### Maximum shift of a host atom, outward shift of the neighbours and gap between filled and empty levels of point defects in crystals that contain aluminium

The table lists the maximum shift of a host atom, outward shift of the neighbours and gap between filled and empty levels of 9 point defects in crystals that contain aluminium, calculated with PBEsol in VASP 6.6.1.

```
crystal,crystal structure,defect,max. shift of a host atom (Å),mean outward shift of neighbours (Å),gap between filled and empty levels (eV)
AlInO3,Cm,"In-on-Al antisite (6-fold site), cell of 30 atoms",0.231,0.177,1.930
Al2B3N5,Cm,"N vacancy (site 1 of 5), cell of 29 atoms",0.364,0.160,0.000
Al5AsP4,I-4,"Al-on-As antisite, cell of 40 atoms",0.181,0.112,0.216
Li3AlGa2O6,C2/m,"Li vacancy (site 2 of 2), cell of 35 atoms",0.063,0.056,0.000
AlGa2As2P,Pm,"As-on-P antisite (next to 3 Al and 1 Ga), cell of 24 atoms",0.064,0.055,0.989
Al3GaO6,R3,"Ga-on-Al antisite (site 2 of 3), cell of 40 atoms",0.063,0.050,4.677
AlN,wurtzite,"N-on-Al antisite, cell of 36 atoms",0.202,0.031,1.112
Al3Ga2In2P7,I-4m2,"Al-on-Ga antisite, cell of 28 atoms",0.005,0.004,1.419
Sc2AlIn2N5,C2/m,"N vacancy (next to 2 In and 4 Sc), cell of 29 atoms",0.158,-0.006,0.000
```

Maximum shift of a host atom and gap between filled and empty levels do not appear to be linked in any clear way here. Splitting the table by whether the crystals contain oxygen gives a mean gap between filled and empty levels of 2.202 eV for those 3 and 0.623 eV for the others. The As-on-P antisite in AlGa2As2P and the Ga-on-Al antisite in Al3GaO6 nearly match in maximum shift of a host atom (0.064 Å and 0.063 Å), whereas their gaps between filled and empty levels stand clearly apart at 0.989 eV and 4.677 eV.